**Gap between filled and empty levels and maximum atomic spin moment calculated for point defects in crystals that contain silicon**

The following table reports calculated gap between filled and empty levels and maximum atomic spin moment for 10 point defects in crystals that contain silicon, obtained with revPBE in SIESTA. All calculations were performed on structures that had previously been relaxed with PBEsol.

```json
[
  {"crystal": "SiO2", "crystal structure": "P4_12_12", "defect": "Cu interstitial, cell of 25 atoms", "gap between filled and empty levels (eV)": 0.00, "max. spin moment of an atom (μB)": 0.480},
  {"crystal": "SiSn", "crystal structure": "P3m1", "defect": "Si vacancy (site 2 of 3), cell of 23 atoms", "gap between filled and empty levels (eV)": 0.00, "max. spin moment of an atom (μB)": 0.000},
  {"crystal": "Ca3SiO5", "crystal structure": "R3m", "defect": "Ca vacancy (site 1 of 3), cell of 26 atoms", "gap between filled and empty levels (eV)": 0.00, "max. spin moment of an atom (μB)": 0.509},
  {"crystal": "Mg2SiGeO6", "crystal structure": "R3", "defect": "Mg-on-Ge antisite, cell of 40 atoms", "gap between filled and empty levels (eV)": 0.00, "max. spin moment of an atom (μB)": 0.178},
  {"crystal": "Si5GeN8", "crystal structure": "I-4", "defect": "O-doped, cell of 28 atoms", "gap between filled and empty levels (eV)": 0.21, "max. spin moment of an atom (μB)": 0.406},
  {"crystal": "Si3N4", "crystal structure": "P6_3/m", "defect": "C-doped, cell of 28 atoms", "gap between filled and empty levels (eV)": 0.46, "max. spin moment of an atom (μB)": 0.544},
  {"crystal": "Si2GeN4", "crystal structure": "Pm", "defect": "C-doped, cell of 28 atoms", "gap between filled and empty levels (eV)": 0.54, "max. spin moment of an atom (μB)": 0.698},
  {"crystal": "Hf2SiGeO8", "crystal structure": "I-4", "defect": "Nb-doped, cell of 24 atoms", "gap between filled and empty levels (eV)": 0.82, "max. spin moment of an atom (μB)": 0.796},
  {"crystal": "Si2N2O", "crystal structure": "Cmc2_1", "defect": "P-doped, cell of 30 atoms", "gap between filled and empty levels (eV)": 1.18, "max. spin moment of an atom (μB)": 0.777},
  {"crystal": "Si2SnO6", "crystal structure": "C2", "defect": "P-doped, cell of 36 atoms", "gap between filled and empty levels (eV)": 1.41, "max. spin moment of an atom (μB)": 0.736}
]
```

Among the crystals considered, Nb-doped Hf2SiGeO8 has the largest maximum atomic spin moment (0.796 μB), whereas the Si vacancy in SiSn has the smallest maximum atomic spin moment (0.000 μB). The maximum atomic spin moment and the gap between filled and empty levels are positively correlated: where the maximum atomic spin moment is larger, the gap between filled and empty levels is usually larger too. For the Ca vacancy in Ca3SiO5 and O-doped Si5GeN8 the trend is reversed: the Ca vacancy in Ca3SiO5 has the larger maximum atomic spin moment of the two (0.509 μB against 0.406 μB), while its gap between filled and empty levels is smaller (0.00 eV against 0.21 eV). A further exception concerns Nb-doped Hf2SiGeO8 and P-doped Si2SnO6: Nb-doped Hf2SiGeO8 has the larger maximum atomic spin moment (0.796 μB against 0.736 μB), yet its gap between filled and empty levels of 0.82 eV is smaller than the 1.41 eV found for P-doped Si2SnO6.